## Crystals of space group P3m1 that contain tellurium: lattice parameter a and minimum direct gap

The calculations used rSCAN in GPAW and cover 11 crystals of space group P3m1 that contain tellurium. For each, the table gives the lattice parameter a and minimum direct gap.

```
crystal	a (Å)	minimum direct gap (eV)
HgZnTe2	4.46	0.45
Cd2TeSe	4.48	0.63
Cd3Te2Se	4.53	0.70
MgSnPbTe3	4.45	0.83
MgZn2Pb3Te6	4.45	0.87
Zn3TeSeS	4.04	0.88
Zn3Te2Se	4.22	1.10
ZnCdTe2	4.45	1.21
MgZn2Cd3Te6	4.50	1.35
CdPbTe2	4.62	1.60
MgZn2Te3	4.39	1.86
```

For these crystals, knowing the minimum direct gap says little about the lattice parameter a. Separating the 5 crystals that contain cadmium from the rest gives mean lattice parameter a values of 4.52 Å and 4.33 Å, respectively.